### Calculated surface energy, electron affinity and band gap of films that contain selenium

Here you'll find 13 films that contain selenium. For each, the surface energy, electron affinity and band gap were calculated with PBE in VASP.

```
crystal	crystal structure	film	surface energy (J/m²)	electron affinity (eV)	band gap (eV)
BaSe(110)	rock salt	9.4 Å	0.568	2.0	1.993
NaGaSe2(101)	I4/mcm	4.9 Å	0.139	2.6	1.954
BeSe(11-20)	wurtzite	7.3 Å	0.424	3.0	3.220
MgZn3Se2S2(11-20)	P3m1	10.0 Å	0.305	3.7	2.176
Zn5Se3S2(100)	I-4m2	6.0 Å	0.371	3.8	1.976
Cd4SeS3(010)	Cm	4.2 Å	0.243	3.8	2.300
MgZnSe2(11-20)	R3m	12.4 Å	0.360	3.9	2.041
AlInCu2Se4(11-20)	P-3m1	7.9 Å	0.028	4.0	1.621
ZnCd2Se3(100)	I-4m2	8.5 Å	0.265	4.3	1.415
HgSe(10-10)	P3_221	4.9 Å	0.321	4.4	0.912
LiGaSe2(11-20)	R3m	12.2 Å	0.186	4.6	0.924
In2CdSe4(101)	I-42m	10.6 Å	0.386	4.7	1.021
PtSnSe4(110)	Imma	10.9 Å	0.376	5.1	0.399
```

The largest band gap in the table belongs to BeSe(11-20), at 3.220 eV, and the smallest band gap belongs to PtSnSe4(110), at 0.399 eV. On the whole, a larger band gap goes along with a smaller electron affinity in this table. Cd4SeS3(010) doesn't follow this tendency: its band gap is larger than that of NaGaSe2(101) (2.300 eV against 1.954 eV), yet its electron affinity is larger (3.8 eV against 2.6 eV).